### Shear modulus, volume per atom and band gap of crystals that contain arsenic

The shear modulus, volume per atom and band gap shown below were computed for 7 crystals that contain arsenic using LAK in VASP.

```
crystal            shear modulus (GPa)  volume per atom (Å³)  band gap (eV)
AlAs (wurtzite)                   46.8                23.556           2.39
Al3As2P (I-4m2)                   50.6                22.569           2.20
BAs (zinc blende)                139.4                14.082           1.74
Mg3As2 (P-3m1)                    23.1                21.387           1.58
Al4SbAs3 (Pmm2)                   43.8                25.216           1.49
Al2InAsP2 (P3m1)                  45.6                23.552           1.45
K2Ca2BiAs (P4mm)                  11.9                37.467           1.26
```

- In terms of shear modulus, the table spans from K2Ca2BiAs, at 11.9 GPa, up to BAs, at 139.4 GPa.
- On the whole, the shear modulus is higher where the band gap is larger, although the trend is not strict.
- An example of an exception is provided by AlAs and BAs. The band gap is larger for AlAs (2.39 eV) than for BAs (1.74 eV), but the shear modulus is lower for AlAs, at 46.8 GPa against 139.4 GPa.
- A second exception concerns Mg3As2 and Al2InAsP2. Although Mg3As2 has the larger band gap (1.58 eV against 1.45 eV), its shear modulus is lower than that of Al2InAsP2 (23.1 GPa against 45.6 GPa).